Table 1 gives calculated values of Fermi velocity and density of states near the Fermi level for 11 crystals of four elements. The calculations used rSCAN and were run in Quantum ESPRESSO 7.5. Before these calculations, all structures had been relaxed with r2SCAN. The mean atomic mass is not a calculated result. It follows directly from the chemical formula.

| crystal | mean Fermi velocity (×10⁵ m/s) | DOS within 0.2 eV of the Fermi level (states/eV per atom) | mean atomic mass (u) |
|---|---|---|---|
| TiNbCN (P4/mmm) | 7.49 | 0.37 | 42 |
| ZrNbCN (P4/mmm) | 7.86 | 0.36 | 53 |
| TiAlNiRu (P4mm) | 4.08 | 0.34 | 59 |
| NbAlNiRu (P4mm) | 3.41 | 0.82 | 70 |
| HfNbCN (P4/mmm) | 8.19 | 0.34 | 74 |
| TaAlNiRu (P4mm) | 3.53 | 0.81 | 92 |
| CuIrWMo (Pmm2) | 4.25 | 0.65 | 134 |
| NbPtIrW (Pmm2) | 4.56 | 0.66 | 166 |
| PtIrWMo (Pmm2) | 5.67 | 0.48 | 167 |
| PtIrRuW (Pmm2) | 3.55 | 0.80 | 168 |
| TaPtIrW (Pmm2) | 4.34 | 0.65 | 188 |

Across the table, the Fermi velocity is highest for HfNbCN and lowest for NbAlNiRu. The two values are 8.19 ×10⁵ m/s and 3.41 ×10⁵ m/s. The data show a tendency for the Fermi velocity and the density of states near the Fermi level to move in opposite directions. A crystal with a higher Fermi velocity mostly has a lower density of states near the Fermi level. PtIrWMo runs against this tendency when compared with TiAlNiRu. Its Fermi velocity is higher, with 5.67 ×10⁵ m/s as opposed to 4.08 ×10⁵ m/s. Its density of states near the Fermi level, however, is higher, with 0.48 states/eV per atom as opposed to 0.34 states/eV per atom. A mean Fermi velocity of 7.85 ×10⁵ m/s is found for the 3 crystals that contain carbon. The other crystals give a mean of 4.17 ×10⁵ m/s.